Listed are 11 crystals of space group P-6m2 that contain tin together with their elastic constant C33, elastic constant C13 and Young's modulus. The values were calculated in UPET 0.3.1 with PET-OMat-S.

```
crystal,C33 (GPa),C13 (GPa),Young's modulus (GPa)
InAg9Sn2,127,46,34.39
GaFe6Sn,234,67,145.46
Mn2CoCuGeSn,174,45,92.83
Zr6GaSn,166,60,107.46
CuAuSn2,130,51,65.89
Al2AgPdSn2,69,47,30.65
Y2MgSnS6,73,55,34.30
Mn6InSn,259,63,139.35
SrAlSn,63,7,66.76
Mn6AlSn,190,46,139.01
Mn6GaSn,167,36,121.53
```

The highest Young's modulus in the table belongs to GaFe6Sn (145.46 GPa), the lowest to Al2AgPdSn2 (30.65 GPa). The elastic constant C33 and the Young's modulus tend to increase together: where the elastic constant C33 is higher, the Young's modulus is mostly higher too. One departure from this pattern concerns InAg9Sn2 and SrAlSn. The elastic constant C33 of InAg9Sn2 is higher (127 GPa against 63 GPa), while its Young's modulus is lower (34.39 GPa against 66.76 GPa). For Mn6AlSn 139.01 GPa, Mn6GaSn 121.53 GPa, Mn6InSn 139.35 GPa, which differ only by one element moving down a group of the periodic table, the Young's modulus changes direction along the series.